The following table gives calculated values of minimum direct gap and effective hole mass for 11 crystals that contain germanium. All calculations used r2SCAN and were run in VASP 6.6.1. Structural relaxation was carried out separately, with PBEsol, prior to these calculations.

```
crystal,structure,minimum direct gap (eV),hole mass (mₑ)
Si3Ge7,R3m,0.9,0.121
Ti2GeSnO6,Fm-3m,1.6,0.414
MgGa2GeN4,I-4,2.5,0.526
SrTi2GeO6,P4mm,2.7,0.661
Zn2SiGeN4,Pc,3.3,1.062
Li2CdGeO4,C2/m,2.8,1.536
NaInGeF6,F-43m,4.4,1.562
Si3GeO8,R-3,3.6,1.579
GePbB2O6,R-3,4.9,1.671
HfGeO4,Pmn2_1,2.7,1.740
Mg2SiGeO6,Cc,4.2,2.323
```

The minimum direct gap ranges from 0.9 eV for Si3Ge7 to 4.9 eV for GePbB2O6. In general, the larger the minimum direct gap, the larger the effective hole mass, although the trend is not strict. An exception: NaInGeF6 has a larger minimum direct gap than HfGeO4 (4.4 eV and 2.7 eV), but the effective hole mass of NaInGeF6, 1.562 mₑ, is smaller than that of HfGeO4, 1.740 mₑ.

These results say nothing about whether each crystal can be made, and some of the crystals are known only from calculations.